The values of bulk modulus, formation energy and Young's modulus in the table come from MACE-MPA-0 calculations in MACE 0.3.16 on 14 crystals of four elements.

```
crystal             bulk modulus (GPa)  formation energy (eV/atom)  Young's modulus (GPa)
YInSi2O7 (C2)                      136                       -2.89                 153.62
ZrSi2GeO8 (P2/m)                   236                       -2.60                 350.08
ScTlCu2O4 (P-6m2)                  115                       -1.60                  76.25
Zr4Al2CO (P312)                    122                       -1.06                 170.31
Zn4TeSeO2 (P-42m)                   75                       -0.88                  60.48
Al8C4S3O (R3m)                      89                       -0.72                 125.12
Al4Ni2CuIr (Pmm2)                  181                       -0.62                 171.37
Mg2ZnHgTe4 (I-42m)                  37                       -0.61                  38.33
TaNb3B3C (R3m)                     294                       -0.59                 458.48
CrAgWS4 (P2/m)                      45                       -0.43                  36.96
Ge2Sn2TeSe3 (Cm)                    26                       -0.29                  33.46
BaZrAl4Si4 (P2/m)                   71                       -0.20                  89.92
Hf2NbMoC4 (Cmm2)                   276                       -0.19                 157.97
CrFeNiPt (Pmm2)                    169                       -0.08                 222.61
```

A higher Young's modulus tends to go with a higher bulk modulus in this set. CrFeNiPt and Hf2NbMoC4 run against this tendency: CrFeNiPt has the higher Young's modulus of the two (222.61 GPa against 157.97 GPa), yet its bulk modulus, 169 GPa, is lower than that of Hf2NbMoC4, 276 GPa.

The bulk modulus reaches its maximum for TaNb3B3C (294 GPa) and its minimum for Ge2Sn2TeSe3 (26 GPa). The mean bulk modulus reaches 46 GPa among the 3 crystals that contain tellurium and 158 GPa among the rest.